Calculated band gaps for crystals that contain tin

Calculations with TASK in GPAW 26.7.0 were carried out for 8 crystals that contain tin, and the resulting band gaps are collected in the table. Structural relaxation was done separately with LDA, and the relaxed structures were used as input. Unlike the other columns, the mean atomic mass is taken from the formula rather than from the calculations. Calculations of this kind do not show whether all of these crystals can actually be made, and some of them exist only on paper.

```
crystal             band gap (eV)  mean atomic mass (u)
Mg2SiSnN4 (I-4)              3.54                 31.43
ZrSnO4 (Cmmm)                3.79                 45.66
SnO2 (I4_1/amd)              3.51                 50.24
Ba2TiSnO6 (P4mm)             3.84                 53.72
Sr2HfSnO6 (I4/m)             6.07                 56.84
Sr2HfSnO6 (P4/mmm)           5.79                 56.84
SnS2 (I-42d)                 2.76                 60.94
TiSnPb2O6 (P4mm)             3.61                 67.70
```

- The smallest band gap is obtained for SnS2 (2.76 eV) and the largest band gap for Sr2HfSnO6 (I4/m) (6.07 eV).
- When band gap is compared with mean atomic mass, no clear pattern is found for these crystals.
- The mean atomic mass of Mg2SiSnN4 (31.43 u) and that of TiSnPb2O6 (67.70 u) differ clearly, even though their band gap is almost the same (3.54 eV and 3.61 eV).